# Density, lattice parameter b and volume per atom across a set of crystals of space group P2 that contain oxygen

In this section we turn to 9 crystals of space group P2 that contain oxygen, whose density, lattice parameter b and volume per atom were calculated with PET-OMAD-S+D3(BJ) using UPET and are set out in the table below. Unlike the other columns, the mean atomic mass requires no calculation of this kind, since it is fixed by the formula alone.

| crystal | density (g/cm³) | mean atomic mass (u) | b (Å) | volume per atom (Å³) |
|---|---|---|---|---|
| HfGePbO6 | 4.78 | 61.6 | 6.45 | 21.408 |
| InAgW2O8 | 8.19 | 59.9 | 5.83 | 12.131 |
| InCuW2O8 | 8.22 | 56.2 | 5.76 | 11.344 |
| NaInW2O8 | 7.34 | 52.8 | 5.80 | 11.950 |
| ZrGePbO6 | 3.98 | 51.9 | 6.46 | 21.657 |
| LiInW2O8 | 7.53 | 51.5 | 5.77 | 11.353 |
| MgZnW2O8 | 7.53 | 48.8 | 5.66 | 10.761 |
| HfTi3O8 | 5.98 | 37.5 | 5.49 | 10.416 |
| SnSiO4 | 4.39 | 35.1 | 5.04 | 13.277 |

- The volumes per atom range from 10.416 Å³ for HfTi3O8 up to 21.657 Å³ for ZrGePbO6.
- The lattice parameter b broadly follows the volume per atom, so that crystals whose volume per atom is larger tend to have a lattice parameter b that is larger too.
- The tendency does not hold everywhere. Compared with InCuW2O8, SnSiO4 has the larger volume per atom (13.277 Å³ against 11.344 Å³) but a lattice parameter b that is smaller, 5.04 Å against 5.76 Å.
- Averaged over the 5 crystals that contain tungsten, the volume per atom comes to 11.508 Å³, compared with 16.689 Å³ for the remainder.